For 8 crystals of three elements, the longitudinal speed of sound and elastic constant C11 given below were obtained from PET-OMAD-S calculations performed with UPET 0.3.1.

| crystal | structure | longitudinal speed of sound (km/s) | C11 (GPa) |
|---|---|---|---|
| K5Ca2Bi3 | I4/mmm | 2.8 | 28.69 |
| ZrTaAl2 | P4/mmm | 5.3 | 231.26 |
| MgPdBi | half-Heusler | 3.6 | 105.48 |
| Zn4InAs3 | P4/mmm | 3.3 | 100.13 |
| Al5GaN6 | P4/mmm | 10.5 | 581.14 |
| TaNbRu2 | P4/mmm | 5.2 | 376.33 |
| ZrHf2N2 | R-3m | 5.4 | 350.15 |
| LiCoSe2 | R-3m | 4.2 | 144.37 |

Among the crystals considered, Al5GaN6 has the highest elastic constant C11 (581.14 GPa) and K5Ca2Bi3 the lowest (28.69 GPa). There is a tendency for the elastic constant C11 to increase along with the longitudinal speed of sound: crystals with a higher longitudinal speed of sound mostly have a higher elastic constant C11. An exception is ZrTaAl2: its longitudinal speed of sound (5.3 km/s) is higher than that of TaNbRu2 (5.2 km/s), yet its elastic constant C11 (231.26 GPa) is lower than that of TaNbRu2 (376.33 GPa).